Comparing minimum direct gap and formation energy across crystals that contain zinc

The minimum direct gap and formation energy shown below were not measured but calculated, with AM05 in SIESTA 5.4.2, for 8 crystals that contain zinc. The mean atomic mass in the table is not a result of the calculations. It follows directly from the chemical formula.

| crystal | minimum direct gap (eV) | formation energy (eV/atom) | mean atomic mass (u) |
|---|---|---|---|
| Ca3ZnO4 (Cmmm) | 3.1 | -2.62 | 31.2 |
| Mg3ZnO4 (Pm-3m) | 3.3 | -2.43 | 25.3 |
| Mg3ZnO4 (R-3m) | 3.3 | -2.42 | 25.3 |
| Sr3ZnO4 (Cmmm) | 2.0 | -2.38 | 49.0 |
| MgZn3O4 (Amm2) | 1.5 | -1.73 | 35.6 |
| Mg2ZnS3 (P-3m1) | 2.2 | -1.20 | 35.0 |
| MgZnTe2 (R3m) | 1.5 | -0.52 | 86.2 |
| Zn2TeS (P-4m2) | 1.2 | -0.49 | 72.6 |

Of all the crystals listed, Zn2TeS has the highest formation energy (-0.49 eV/atom) and Ca3ZnO4 the lowest (-2.62 eV/atom). In most cases, the crystal with the higher formation energy of a pair is also the one whose minimum direct gap is smaller, so one property tends to fall as the other rises. An exception can be found in Mg3ZnO4 (R-3m) and Ca3ZnO4. With -2.42 eV/atom, Mg3ZnO4 (R-3m) has a higher formation energy than Ca3ZnO4 with -2.62 eV/atom, yet its minimum direct gap (3.3 eV) is larger than the minimum direct gap of Ca3ZnO4 (3.1 eV). Averaged over the 5 crystals that contain oxygen, the formation energy is -2.32 eV/atom. For all the other crystals, the average is -0.74 eV/atom.